**Results for sheets that contain sulfur: ionisation energy, electron affinity, mean nearest-neighbour distance and band gap**

The table lists the ionisation energy, electron affinity, mean nearest-neighbour distance and band gap of 14 sheets that contain sulfur, calculated with PBE in Quantum ESPRESSO.

| crystal | ionisation energy (eV) | electron affinity (eV) | mean nearest-neighbour distance (Å) | band gap (eV) |
|---|---|---|---|---|
| La2Se2S | 6.79 | 4.566 | 2.94 | 2.2 |
| MoS3 | 6.53 | 5.372 | 2.19 | 1.2 |
| ZrMoS4 | 6.19 | 6.166 | 2.46 | 0.0 |
| Al2SeS | 6.03 | 4.001 | 2.40 | 2.0 |
| Bi2Se2S | 6.02 | 5.094 | 2.90 | 0.9 |
| CrSiS3 | 5.87 | 4.877 | 2.22 | 1.0 |
| CrSBr | 5.87 | 5.429 | 2.43 | 0.4 |
| CrCoS2Br2 | 5.78 | 5.621 | 2.34 | 0.2 |
| Zr2TiSe3S3 | 5.68 | 5.301 | 2.52 | 0.4 |
| TaReS4 | 5.64 | 4.449 | 2.41 | 1.2 |
| Bi6Te6SeS2 | 5.47 | 4.552 | 3.05 | 0.9 |
| Bi6Te6Se2S | 5.47 | 4.572 | 3.07 | 0.9 |
| Cu2SO4 | 5.44 | 3.351 | 1.60 | 2.1 |
| SnS | 4.62 | 3.145 | 2.59 | 1.5 |

Crystals with a larger electron affinity tend to have a smaller band gap, though not without exception. Not every pair follows the tendency. MoS3 has the larger electron affinity (5.372 eV, compared with 4.552 eV for Bi6Te6SeS2), yet its band gap is larger (1.2 eV, compared with 0.9 eV). Likewise, the tendency does not hold for La2Se2S and SnS. La2Se2S has the larger electron affinity of the two (4.566 eV, while SnS has 3.145 eV), and yet its band gap (2.2 eV) is larger than that of SnS (1.5 eV). La2Se2S and Bi6Te6Se2S have nearly the same electron affinity (4.566 eV and 4.572 eV), but clearly different values of band gap: 2.2 eV and 0.9 eV. The 3 crystals that contain chromium have a mean band gap of 0.5 eV. For the others, the mean is 1.2 eV. No crystal in the table has a band gap above that of La2Se2S, which is 2.2 eV, and none has one below that of ZrMoS4, which is 0.0 eV.